**Density of states near the Fermi level and distance to the site's neighbours of point defects in crystals that contain phosphorus**

Calculations with PBEsol in the unnamed code yielded the density of states near the Fermi level and distance to the site's neighbours of 10 point defects in crystals that contain phosphorus, which are listed below.

```
crystal      crystal structure                      defect  DOS within 0.4 eV of the Fermi level (states/eV per atom)  mean distance to neighbours (Å)
Ba2Ag2BiP                P-6m2                    12.5% Cs                                                      0.108                           3.6304
Ga4In2Sb3P3               Pmm2  Mg-doped, cell of 24 atoms                                                      0.118                           2.7137
In3Sb2P                   P3m1                    12.5% Ge                                                      0.144                           2.6048
AlP                  NiAs type                    2.78% Si                                                      0.209                           2.5865
InP                  rock salt   N-doped, cell of 32 atoms                                                      0.434                           2.5822
NbAsP                     C2/m  Cl-doped, cell of 36 atoms                                                      0.232                           2.5343
LaNi2P2                 I4/mmm                       25% S                                                      0.663                           2.4164
MgPt5P                  P4/mmm   C-doped, cell of 28 atoms                                                      0.470                           2.4002
Al4SbP3                    R3m  Zn-doped, cell of 32 atoms                                                      0.071                           2.3719
B7P2N5                     R3m                    14.3% Si                                                      0.111                           2.1099
```

The highest density of states near the Fermi level in the table is that of LaNi2P2 with 25% S, at 0.663 states/eV per atom, whereas Zn-doped Al4SbP3, at 0.071 states/eV per atom, has the lowest. We find no systematic dependence of the distance to the site's neighbours on the density of states near the Fermi level among these crystals. Separating the 3 crystals that contain antimony from the others gives mean values of the density of states near the Fermi level of 0.111 states/eV per atom and 0.318 states/eV per atom, respectively.